## Crystals with the rock-salt structure: bulk modulus and density

Here you will find calculated values of the bulk modulus and density for 7 crystals with the rock-salt structure. The calculations were done with PBE+D3(BJ) in Quantum ESPRESSO. The column with the mean atomic mass is derived from the formula of each crystal rather than calculated.

```json
[
  {"crystal": "InN", "bulk modulus (GPa)": 171.19, "mean atomic mass (u)": 64.41, "density (g/cm³)": 8.449},
  {"crystal": "CdO", "bulk modulus (GPa)": 135.87, "mean atomic mass (u)": 64.20, "density (g/cm³)": 8.018},
  {"crystal": "InTe", "bulk modulus (GPa)": 47.35, "mean atomic mass (u)": 121.21, "density (g/cm³)": 6.820},
  {"crystal": "MgO", "bulk modulus (GPa)": 159.45, "mean atomic mass (u)": 20.15, "density (g/cm³)": 3.592},
  {"crystal": "LuS", "bulk modulus (GPa)": 114.51, "mean atomic mass (u)": 103.52, "density (g/cm³)": 9.229},
  {"crystal": "ZnO", "bulk modulus (GPa)": 178.24, "mean atomic mass (u)": 40.69, "density (g/cm³)": 6.830},
  {"crystal": "LaS", "bulk modulus (GPa)": 87.78, "mean atomic mass (u)": 85.48, "density (g/cm³)": 5.765}
]
```

ZnO has the highest bulk modulus in this set, 178.24 GPa, while InTe has the lowest, 47.35 GPa. Looking at the bulk modulus and the mean atomic mass side by side, one tends to fall as the other rises. Not every pair follows the trend. InN, whose bulk modulus is higher than that of CdO (171.19 GPa versus 135.87 GPa), has a mean atomic mass of 64.41 u, which is higher than the 64.20 u found for CdO. Among the crystals, 3 contain oxygen. Their mean bulk modulus is 157.85 GPa, compared with 105.21 GPa for the others.